Crystals of space group P-6m2: density of states near the Fermi level, maximum atomic spin moment and degree of spin polarisation near the Fermi level

The table lists the density of states near the Fermi level, maximum atomic spin moment and degree of spin polarisation near the Fermi level of 10 crystals of space group P-6m2, calculated with PBE in VASP 6.6.1. All calculations used structures previously relaxed with PBEsol. The mean atomic mass is not a calculated result. It follows directly from the chemical formula.

| crystal | DOS within 0.2 eV of the Fermi level (states/eV per atom) | mean atomic mass (u) | max. spin moment of an atom (μB) | degree of spin polarisation (%) |
|---|---|---|---|---|
| Y2AlCoO6 | 0.38 | 35.97 | 1.598 | 84.33 |
| Y2MnCoO6 | 0.42 | 38.77 | 3.515 | 70.48 |
| VIn2CS | 0.64 | 64.93 | 0.657 | 42.34 |
| Mn2AlAs3 | 0.66 | 60.27 | 2.883 | 18.09 |
| CoPd2RuGe2 | 0.81 | 86.35 | 0.245 | 12.83 |
| Co3Ge2 | 0.85 | 64.41 | 0.820 | 26.53 |
| Co7Ir | 0.99 | 75.59 | 1.646 | 35.16 |
| Co2AuSn | 1.08 | 108.39 | 1.245 | 60.46 |
| Co4GeSn | 1.30 | 71.18 | 0.756 | 44.67 |
| Ru4GeSn | 1.38 | 99.27 | 0.597 | 32.75 |

In most of the table, where the density of states near the Fermi level is higher, the mean atomic mass is higher as well. The tendency does not hold for Co4GeSn and CoPd2RuGe2. The density of states near the Fermi level of Co4GeSn, 1.30 states/eV per atom, is higher than that of CoPd2RuGe2, 0.81 states/eV per atom, but its mean atomic mass, 71.18 u, is lower than the 86.35 u of CoPd2RuGe2. The density of states near the Fermi level is highest for Ru4GeSn (1.38 states/eV per atom) and lowest for Y2AlCoO6 (0.38 states/eV per atom). The 3 crystals that contain tin have a mean density of states near the Fermi level of 1.25 states/eV per atom. For the others the mean is 0.68 states/eV per atom. Whether every crystal listed here can actually be made is not settled by such calculations, and some are known only on paper.